The table below gives the lattice parameter b and lattice parameter a of 13 crystals of space group I2_12_12_1 that contain phosphorus, as calculated with PBEsol in GPAW 26.7.0.

| crystal | b (Å) | a (Å) |
|---|---|---|
| In4As3P | 6.03 | 6.0258 |
| ZnPbSbP | 5.98 | 5.9656 |
| MgPbAsP | 6.10 | 5.9643 |
| ZnSnSbP | 5.94 | 5.9012 |
| ZnSnBiP | 6.04 | 5.8823 |
| MgGeAsP | 5.91 | 5.8180 |
| MgSiAsP | 5.88 | 5.7902 |
| GaInAsP | 5.79 | 5.7835 |
| AlIn3P4 | 5.77 | 5.7662 |
| ZnGeSbP | 5.77 | 5.6939 |
| ZnSiSbP | 5.72 | 5.6264 |
| AlGa3As2P2 | 5.58 | 5.5829 |
| ZnSiAsP | 5.49 | 5.4494 |

Of all crystals listed, MgPbAsP has the largest lattice parameter b, at 6.10 Å, and ZnSiAsP the smallest, at 5.49 Å. A tendency can be seen for the lattice parameter a to be larger where the lattice parameter b is larger. Against this tendency, MgPbAsP has a larger lattice parameter b than In4As3P (6.10 Å against 6.03 Å) and still a smaller lattice parameter a (5.9643 Å against 6.0258 Å). The 3 crystals that contain silicon have a mean lattice parameter b of 5.70 Å, and the others one of 5.89 Å. When one element is exchanged for heavier members of the same group, as in ZnSiSbP 5.72 Å, ZnGeSbP 5.77 Å, ZnSnSbP 5.94 Å, ZnPbSbP 5.98 Å, the lattice parameter b rises at each step.